Here we turn to 12 point defects in crystals that contain sulfur. Their gap between filled and empty levels and maximum shift of a host atom, as listed in the table, come from calculations with PBEsol performed in the unnamed code.

| crystal | crystal structure | defect | gap between filled and empty levels (eV) | max. shift of a host atom (Å) |
|---|---|---|---|---|
| ZrHf3Si4Se2S2 | I4mm | Hf vacancy (next to 4 S, 1 Se and 4 Si), cell of 47 atoms | 0.00 | 0.06 |
| ThRbCuS3 | Cmcm | H interstitial, cell of 37 atoms | 0.47 | 0.07 |
| Pb3SeS2 | Immm | Pb-on-Se antisite, cell of 30 atoms | 0.00 | 0.08 |
| MgS | P6_3mc | Mg vacancy (site 2 of 4), cell of 47 atoms | 0.06 | 0.09 |
| Pb7Te2S5 | C2/m | Cu interstitial, cell of 29 atoms | 0.00 | 0.28 |
| HfSn3SeS7 | R3m | Sn interstitial, cell of 25 atoms | 0.00 | 0.32 |
| Cu6Hg3As4S12 | R3 | Hg-on-As antisite (site 2 of 2), cell of 25 atoms | 0.00 | 0.35 |
| Cs4Au6S5 | P31m | S vacancy (3-fold site), cell of 29 atoms | 2.03 | 0.50 |
| TiS3 | – | Ti vacancy, sheet, cell of 31 atoms | 0.00 | 0.65 |
| Al2H2SO3 | – | O vacancy (site 3 of 3), sheet, cell of 31 atoms | 2.01 | 1.01 |
| Cd3Hg3Te5S | Cm | Cd interstitial, cell of 37 atoms | 0.29 | 3.04 |
| In5AgSe4S4 | P-42m | Cu interstitial, cell of 29 atoms | 0.00 | 3.88 |

Within this set, the Cu interstitial in In5AgSe4S4 shows the largest maximum shift of a host atom and the Hf vacancy in ZrHf3Si4Se2S2 the smallest. Ordering the crystals by maximum shift of a host atom does not bring any clear order into their values of gap between filled and empty levels.